Ionisation energy, electron affinity and minimum direct gap across films that contain arsenic

Here we give the ionisation energy, electron affinity and minimum direct gap for 6 films that contain arsenic. These are calculated values, obtained with r2SCAN+D3(BJ) in the unnamed code. The structures were not relaxed with the method used for these calculations. They come from an earlier relaxation with PBEsol.

| crystal | crystal structure | film | ionisation energy (eV) | electron affinity (eV) | minimum direct gap (eV) |
|---|---|---|---|---|---|
| AlIn4As3P2(100) | I-4m2 | 4.2 Å | 5.44 | 3.548 | 1.961 |
| Ga3In2As5(11-20) | R3m | 6.2 Å | 5.18 | 4.634 | 0.876 |
| AlGaIn2As3P(010) | Cm | 10.3 Å | 5.34 | 4.171 | 1.476 |
| Ga2In3As2P3(11-20) | R3m | 8.2 Å | 5.34 | 3.887 | 1.621 |
| AlIn2Sb2As(100) | Imm2 | 4.4 Å | 5.19 | 3.666 | 1.556 |
| AlGa2In3As3P3(010) | Cm | 12.2 Å | 5.27 | 3.975 | 1.558 |

AlIn4As3P2(100) has the highest ionisation energy in the set, at 5.44 eV, while the lowest ionisation energy belongs to Ga3In2As5(11-20), at 5.18 eV. Crystals with a higher ionisation energy tend to have a larger minimum direct gap as well, though not without exceptions.

Compare AlGaIn2As3P(010) and AlGa2In3As3P3(010). The ionisation energy of AlGaIn2As3P(010) (5.34 eV) is higher than that of AlGa2In3As3P3(010) (5.27 eV), but the minimum direct gap of AlGaIn2As3P(010) (1.476 eV) is smaller than that of AlGa2In3As3P3(010) (1.558 eV). Compare Ga3In2As5(11-20) (ionisation energy 5.18 eV, minimum direct gap 0.876 eV) with AlIn2Sb2As(100) (ionisation energy 5.19 eV, minimum direct gap 1.556 eV). The ionisation energy nearly agrees, while the minimum direct gap does not.